Crystals that contain aluminium: mean nearest-neighbour distance and formation energy

The table lists the mean nearest-neighbour distance and formation energy of 12 crystals that contain aluminium, calculated with SevenNet-l3i5 in SevenNet.

```json
[
  {"crystal": "NbAl (P-3m1)", "mean nearest-neighbour distance (Å)": 2.815, "formation energy (eV/atom)": -0.0134},
  {"crystal": "AlGaSbAs (P3m1)", "mean nearest-neighbour distance (Å)": 2.535, "formation energy (eV/atom)": -0.2741},
  {"crystal": "TiAl4CoNi2 (Pmmm)", "mean nearest-neighbour distance (Å)": 2.501, "formation energy (eV/atom)": -0.5641},
  {"crystal": "Al8Co3Ru5 (Pmmm)", "mean nearest-neighbour distance (Å)": 2.549, "formation energy (eV/atom)": -0.6693},
  {"crystal": "AlNi (CsCl type)", "mean nearest-neighbour distance (Å)": 2.500, "formation energy (eV/atom)": -0.6792},
  {"crystal": "Al8CoCuRh2Ru4 (Cmmm)", "mean nearest-neighbour distance (Å)": 2.572, "formation energy (eV/atom)": -0.7720},
  {"crystal": "Nb4AlN3 (P6_3/mmc)", "mean nearest-neighbour distance (Å)": 2.283, "formation energy (eV/atom)": -0.7796},
  {"crystal": "Al2PtRh (P4/mmm)", "mean nearest-neighbour distance (Å)": 2.627, "formation energy (eV/atom)": -1.0365},
  {"crystal": "Y4AlInN6 (Pmmn)", "mean nearest-neighbour distance (Å)": 2.316, "formation energy (eV/atom)": -1.1803},
  {"crystal": "TiAl3N4 (Pm-3m)", "mean nearest-neighbour distance (Å)": 2.071, "formation energy (eV/atom)": -1.2793},
  {"crystal": "TaAlO4 (P-4m2)", "mean nearest-neighbour distance (Å)": 1.919, "formation energy (eV/atom)": -2.6846},
  {"crystal": "YSc2Al3O9 (Cmmm)", "mean nearest-neighbour distance (Å)": 1.934, "formation energy (eV/atom)": -2.9627}
]
```

As a tendency, the mean nearest-neighbour distance was larger for crystals with a higher formation energy. One exception was TiAl4CoNi2: its formation energy was higher than that of Al2PtRh (−0.5641 eV/atom against −1.0365 eV/atom), yet its mean nearest-neighbour distance was smaller (2.501 Å against 2.627 Å). The comparison of AlGaSbAs with Al8CoCuRh2Ru4 gave another exception. AlGaSbAs had the higher formation energy, at −0.2741 eV/atom against −0.7720 eV/atom, and yet its mean nearest-neighbour distance was smaller, at 2.535 Å against 2.572 Å. The calculated formation energy was highest for NbAl (−0.0134 eV/atom) and lowest for YSc2Al3O9 (−2.9627 eV/atom).